## Crystals of two elements and their densities of states near the Fermi level

The table below lists the densities of states near the Fermi level of 12 crystals of two elements, calculated with SCAN+rVV10 in VASP. All structures had first been relaxed with a separate method, r2SCAN. The formula alone determines the mean atomic mass, so that column is not a result of the calculations.

```
crystal          mean atomic mass (u)  DOS within 0.2 eV of the Fermi level (states/eV per atom)
Ti5Nb (P-62m)                    55.4                                                      1.401
Ti5Ta (P-62m)                    70.0                                                      1.394
Ta6Nb (R-3)                     168.4                                                      1.357
Ni3Sn (I4/mmm)                   73.7                                                      0.635
NbPd2 (Immm)                    101.9                                                      0.597
AuSb4 (I4_1/a)                  136.8                                                      0.507
RuO2 (rutile)                    44.4                                                      0.485
AuSn4 (I4_1/a)                  134.4                                                      0.478
TiPd2 (Immm)                     86.9                                                      0.476
In4Au (I4_1/a)                  131.2                                                      0.388
Al5Fe3 (P4/mmm)                  37.8                                                      0.349
Ag3Sn (I4/mmm)                  110.6                                                      0.275
```

Among these crystals, Ag3Sn has the lowest density of states near the Fermi level (0.275 states/eV per atom) and Ti5Nb the highest (1.401 states/eV per atom). In this table, density of states near the Fermi level and mean atomic mass show no clear relation. With 0.485 states/eV per atom and 0.478 states/eV per atom, RuO2 and AuSn4 are close in density of states near the Fermi level, yet their mean atomic mass is quite different, 44.4 u and 134.4 u. Averaged over the 3 crystals that contain niobium, the density of states near the Fermi level is 1.118 states/eV per atom. The remaining crystals average 0.554 states/eV per atom.